Crystals that contain zirconium, calculated minimum optical phonon frequency, volume per atom and Young's modulus

The table lists minimum optical phonon frequency, volume per atom and Young's modulus for 18 crystals that contain zirconium, calculated with PET-OMAD-S in UPET.

\begin{tabular}{lrrrr}
\hline
crystal & structure & min. optical phonon at Γ (cm⁻¹) & volume per atom (Å³) & Young's modulus (GPa) \\
\hline
ZrTiSn2S8 & C2/m & 33.2 & 22.0 & 62 \\
SrZrAl2Ge2 & Imm2 & 34.8 & 20.7 & 79 \\
ZrPt3Si3Ge & Pm & 35.6 & 15.7 & 128 \\
MgZr2IN3 & P4/mmm & 39.4 & 15.1 & 151 \\
Zr2GaBi & Amm2 & 52.3 & 21.5 & 97 \\
ZrTa3Al2C2 & P3m1 & 62.0 & 14.7 & 271 \\
ZrWSi2Ge2 & Amm2 & 75.9 & 15.4 & 235 \\
Zr3Hf2TiN6 & P3m1 & 78.1 & 11.2 & 356 \\
ZrHf3N4 & P-6m2 & 90.2 & 11.4 & 374 \\
ZrHf2C2N & P-3m1 & 101.8 & 12.1 & 398 \\
ZrTiSi2Ge2 & C2 & 110.2 & 15.9 & 203 \\
ZrPdSi & Pnma & 112.9 & 16.1 & 219 \\
ZrHf3CN3 & Amm2 & 119.0 & 11.7 & 391 \\
Zr2HfC2N & P3m1 & 119.1 & 12.3 & 387 \\
ZrHf2TiN4 & P2/m & 122.0 & 11.0 & 365 \\
ZrHfTiN3 & P3m1 & 126.3 & 10.8 & 358 \\
Zr2HfN3 & Cmcm & 129.7 & 11.6 & 360 \\
ZrTi2NbSi8 & Amm2 & 151.3 & 14.7 & 230 \\
\hline
\end{tabular}

The volume per atom is largest for ZrTiSn2S8, at 22.0 Å³, and smallest for ZrHfTiN3, at 10.8 Å³. The Young's modulus and the volume per atom tend to move in opposite directions: a higher Young's modulus mostly comes with a smaller volume per atom. The trend fails for ZrHf2C2N against ZrHfTiN3. Young's modulus: 398 GPa and 358 GPa. Volume per atom: 12.1 Å³ and 10.8 Å³. So ZrHf2C2N has the higher Young's modulus, yet its volume per atom is larger. Zr2HfC2N is also an exception. Its Young's modulus is higher than that of Zr3Hf2TiN6 (387 GPa against 356 GPa), yet its volume per atom is larger (12.3 Å³ against 11.2 Å³). Split by whether they contain hafnium, the crystals give mean volume per atom values of 11.5 Å³ (8 crystals) and 17.2 Å³ (the rest).

Some of these crystals exist only on paper. Calculations like these do not tell whether all of them can be made.